### Defect formation energy, maximum atomic spin moment and maximum gap near the Fermi level of point defects in crystals that contain aluminium

Using PBE in GPAW, we computed the defect formation energy, maximum atomic spin moment and maximum gap near the Fermi level of 8 point defects in crystals that contain aluminium. The table summarizes what came out.

```
crystal    crystal structure                                                                  defect  defect formation energy (eV)  max. spin moment of an atom (μB)  max. gap near the Fermi level (eV)
AlAs             zinc blende                                     Al-on-As antisite, cell of 32 atoms                           2.8                             0.179                                0.55
Al3As2P                   Cm                                        P interstitial, cell of 37 atoms                           3.0                             0.113                                0.64
CsAlBr4                 Pnma                              Br vacancy (site 2 of 3), cell of 23 atoms                           3.2                             0.219                                2.14
AlN              zinc blende                                             N vacancy, cell of 53 atoms                           2.9                             0.029                                2.64
Sc2AlInO6                 R3                                            In vacancy, cell of 39 atoms                           7.2                             0.333                                3.41
MgAl2O4               spinel                                            Al vacancy, cell of 27 atoms                          11.7                             0.273                                4.26
NaAlO2                  R-3m  Na vacancy, +1.2% biaxial strain in the (0001) plane, cell of 27 atoms                           3.5                             0.064                                4.57
CaAlF5                  C2/c                               F vacancy (site 1 of 3), cell of 27 atoms                           6.5                             0.148                                4.93
```

Of the crystals listed, the F vacancy in CaAlF5 has the largest maximum gap near the Fermi level (4.93 eV) and the Al-on-As antisite in AlAs has the smallest maximum gap near the Fermi level (0.55 eV). The table shows a positive tendency between maximum gap near the Fermi level and defect formation energy. A larger maximum gap near the Fermi level mostly comes with a higher defect formation energy. The Na vacancy in NaAlO2 and the In vacancy in Sc2AlInO6 go against this tendency. The maximum gap near the Fermi level of the Na vacancy in NaAlO2 (4.57 eV) is larger than that of the In vacancy in Sc2AlInO6 (3.41 eV), yet its defect formation energy (3.5 eV) is lower than the defect formation energy of the In vacancy in Sc2AlInO6 (7.2 eV). The F vacancy in CaAlF5 and the Al vacancy in MgAl2O4 form a further exception. The F vacancy in CaAlF5 has 4.93 eV for its maximum gap near the Fermi level and the Al vacancy in MgAl2O4 has 4.26 eV, so the maximum gap near the Fermi level of the F vacancy in CaAlF5 is larger. Even so, the F vacancy in CaAlF5 has a defect formation energy of 6.5 eV, which is lower than the 11.7 eV of the Al vacancy in MgAl2O4. For the 3 crystals that contain oxygen, the mean maximum gap near the Fermi level comes to 4.08 eV. For all others it comes to 2.18 eV. We consider neutral defects only, and the energies assume atoms are exchanged with the pure elements.